### Exercise on crystals of space group Cm that contain selenium: density, effective hole mass and band gap

For this exercise we calculated the density, effective hole mass and band gap of 13 crystals of space group Cm that contain selenium with r2SCAN, using the unnamed plane-wave code, and collected the results in the table.

| crystal | density (g/cm³) | hole mass (mₑ) | band gap (eV) |
|---|---|---|---|
| Zn3HgSe4 | 6.1 | 0.259 | 0.97 |
| Zn3Cd2Se2S3 | 4.9 | 0.332 | 1.76 |
| Cu2HgSiSe3S | 6.0 | 0.267 | 0.37 |
| NaYSeS | 3.8 | 0.574 | 2.47 |
| Cd2PbTe2Se | 6.0 | 0.624 | 1.19 |
| GaCd2AgSe3S | 5.4 | 0.334 | 1.02 |
| CuAg2Se2C3SN3 | 3.4 | 0.670 | 2.16 |
| Cd6Te3Se2S | 5.5 | 0.266 | 0.95 |
| Zn3Be3TeSe5 | 4.9 | 0.347 | 2.48 |
| Cd2Pb3Te3Se2 | 6.3 | 0.642 | 1.22 |
| Zn2PbTe2Se | 6.0 | 0.476 | 0.72 |
| Cd3TeSeS | 5.4 | 0.288 | 0.99 |
| Zn5HgSe2S4 | 5.2 | 0.443 | 1.37 |

Compare the band gap with the density: where the first is larger, the second is usually lower. Compare Cd2Pb3Te3Se2 with Cd6Te3Se2S. Although Cd2Pb3Te3Se2 has the larger band gap of the two (1.22 eV against 0.95 eV), its density of 6.3 g/cm³ is higher than the 5.5 g/cm³ of Cd6Te3Se2S. Not all of these crystals need be possible to make. The calculations do not settle that question, and some entries exist only on paper.